Crystals that contain tungsten: formation energy and volume per atom

The table lists the formation energy and volume per atom of 10 crystals that contain tungsten, calculated with PET-OMat-S+D3(BJ) in UPET. The mean atomic mass is not a calculated result but follows from the formula.

```
crystal       structure  formation energy (eV/atom)  mean atomic mass (u)  volume per atom (Å³)
WMo3S8             Cmcm                       -1.00                 60.68                 17.54
WMo3S8               Cm                       -1.00                 60.68                 17.51
W2SeS3             P2/m                       -0.85                 90.47                 18.21
W2SeS3             Pmm2                       -0.85                 90.47                 18.21
WSeS               P3m1                       -0.75                 98.29                 18.75
W4TeSe4S3          P3m1                       -0.62                106.25                 19.58
W3MoTe2Se3S3         Pm                       -0.58                102.98                 20.27
WSe2             Pmn2_1                       -0.45                113.93                 20.45
WTeSe                Pm                       -0.30                130.14                 22.51
WTeSe             P-6m2                       -0.29                130.14                 22.11
```

The largest volume per atom is found for WTeSe (Pm) and the smallest for WMo3S8 (Cm), with 22.51 Å³ and 17.51 Å³. In most cases, a crystal with a larger volume per atom also has a higher formation energy. WTeSe (Pm) runs against this: its volume per atom is larger than that of WTeSe (P-6m2) (22.51 Å³ against 22.11 Å³), yet its formation energy is lower (-0.30 eV/atom against -0.29 eV/atom). The 7 crystals that contain sulfur have a mean volume per atom of 18.58 Å³. The others average 21.69 Å³.